# Minimum direct gaps for a set of crystals of two elements

The table lists the minimum direct gaps of 15 crystals of two elements, calculated with revPBE in FLEUR. The calculations used structures that had previously been relaxed with PBEsol. The mean atomic mass follows from the formula alone and does not come from the calculations.

```
crystal    structure  minimum direct gap (eV)  mean atomic mass (u)
GeSe             R3m                    0.318                 75.80
CdS        NiAs type                    0.859                 72.23
ZnSe        P4_2/mnm                    1.617                 72.18
WO3        ReO3 type                    1.702                 57.96
AlAs     zinc blende                    2.071                 50.95
AlAs        wurtzite                    1.853                 50.95
ZnO         P4_2/mnm                    0.902                 40.69
CaCl2       fluorite                    5.008                 36.99
CrSi2         P6_422                    0.571                 36.06
MgCl2         rutile                    4.916                 31.74
TiO2        P4_2/nmc                    2.519                 26.62
AlN         wurtzite                    4.208                 20.49
SiC           P6_3mc                    3.358                 20.05
Si3N4          I-43d                    4.327                 20.04
MgH2          rutile                    4.732                  8.77
```

CaCl2 shows the largest minimum direct gap, 5.008 eV. At the other end, GeSe has the smallest minimum direct gap, 0.318 eV. The mean atomic mass mostly decreases as the minimum direct gap increases, so a larger minimum direct gap usually means a lower mean atomic mass.

The tendency does not hold for CaCl2 and SiC. Although CaCl2 has a larger minimum direct gap, 5.008 eV compared with 3.358 eV, its mean atomic mass of 36.99 u is higher than the 20.05 u of SiC. The comparison of WO3 with CrSi2 also departs from the tendency. The minimum direct gap is 1.702 eV for WO3 and 0.571 eV for CrSi2, so it is larger for WO3. The mean atomic mass of WO3, 57.96 u, is nonetheless higher than the 36.06 u obtained for CrSi2.